Values of mean nearest-neighbour distance and density for 9 crystals that contain silicon follow. They were calculated with LDA in SIESTA. The formula alone gives the mean atomic mass. It is not a calculated result.

```
crystal	mean nearest-neighbour distance (Å)	mean atomic mass (u)	density (g/cm³)
Si3SnO8 (C2/m)	1.797	27.58	5.3
SiGe3O8 (P3m1)	1.672	31.16	2.6
Si2Ge9C5 (Pm)	1.969	48.12	4.9
Si2GeSn (P3m1)	2.455	61.88	4.3
PdSi (CsCl type)	2.608	67.25	8.2
Ti4IrW3Si8 (Pm)	2.467	72.49	8.7
SiPbP2 (P3m1)	2.346	74.31	4.9
WMoSi2Ge2 (Aem2)	2.613	80.20	9.5
Si2Ge3Pb (I-4m2)	2.462	80.21	5.5
```

Where the mean nearest-neighbour distance is larger, the density is mostly higher as well. Si2GeSn is an exception: its mean nearest-neighbour distance is larger than that of Si3SnO8 (2.455 Å against 1.797 Å), yet its density is lower (4.3 g/cm³ against 5.3 g/cm³).